**Table of calculated work function and density of states near the Fermi level for films that contain copper**

This section reports calculated work function and density of states near the Fermi level for 17 films that contain copper. All values were obtained with LDA as implemented in VASP. The crystal structures used in these calculations had previously been relaxed with r2SCAN.

```
crystal        crystal structure    film  work function (eV)  DOS within 0.2 eV of the Fermi level (states/eV per atom)
YCu2Si2(100)              I4/mmm   7.9 Å               4.374                                                      0.469
NiCu5(100)                  C2/m   6.1 Å               5.214                                                      0.442
AlCuAg(100)                 I4mm   6.3 Å               4.285                                                      0.411
ThCu2Si2(100)             I4/mmm   8.2 Å               4.277                                                      0.505
CuO(101)                P4_2/mmc  12.6 Å               5.800                                                      0.617
TiCu(001)                 P4/nmm  17.5 Å               4.348                                                      0.976
Cu3Pt(111)            Cu3Au type  10.6 Å               5.390                                                      0.403
TiAlCoCu(110)               Pmm2   4.4 Å               4.733                                                      1.019
LuCoCuP2(100)              I-4m2   7.5 Å               4.202                                                      0.537
TaAlCu2(110)              P4/mmm  10.1 Å               4.611                                                      0.632
AlCu3(100)                  Pmmn   4.2 Å               4.894                                                      0.420
Al2Cu(101)                I4/mcm   7.5 Å               4.697                                                      0.330
CoCuSn4(101)              P4/mmm  14.4 Å               4.456                                                      0.511
SrCu2Sb2(100)             P4/nmm  11.3 Å               4.156                                                      0.315
Cu4Pd(010)                  I4/m   7.3 Å               4.959                                                      0.331
Cu3Ag(111)            Cu3Au type   8.6 Å               5.064                                                      0.262
CuAg(001)                 P4/nmm  14.3 Å               4.796                                                      0.307
```

The largest work function in the table belongs to CuO(101) (5.800 eV), the smallest to SrCu2Sb2(100) (4.156 eV). Sorting the crystals by work function does not bring out any consistent trend in the density of states near the Fermi level. With a work function of 4.733 eV, TiAlCoCu(110) is close to Al2Cu(101) (4.697 eV). Their densities of states near the Fermi level, however, are clearly different: 1.019 states/eV per atom for TiAlCoCu(110) and 0.330 states/eV per atom for Al2Cu(101).